# Computed band gap and bulk modulus for a set of crystals that contain aluminium

Here you find 12 crystals that contain aluminium with their band gap and bulk modulus, each calculated with PBE in VASP. Keep in mind that the calculations say nothing about whether each crystal can actually be made, and some exist only on paper.

```
crystal     structure  band gap (eV)  bulk modulus (GPa)
ScAlP2           P3m1           1.65                69.2
Al3AsP2          Pmm2           1.30                77.4
ScAl2GaN4        P4mm           0.78               213.0
AlB2P3           Imm2           0.48               124.6
Al4SbAs2P        P3m1           0.43                64.2
Al3AsPN          P3m1           0.00                89.2
AlGa2As2N       I-4m2           0.00                81.3
MgAlAg2       Heusler           0.00                80.8
Ti2AlCu          Pmmm           0.00               117.1
Al3BSb2As2       Pmm2           0.00                64.6
NbAlRu2       Heusler           0.00               232.0
Al2NiRu       Heusler           0.00               181.6
```

The bulk modulus goes up and down with no clear dependence on the band gap. Of all entries, NbAlRu2 shows the highest bulk modulus (232.0 GPa) and Al4SbAs2P the lowest (64.2 GPa). The 5 crystals that contain arsenic have a mean bulk modulus of 75.3 GPa. The others average 145.5 GPa.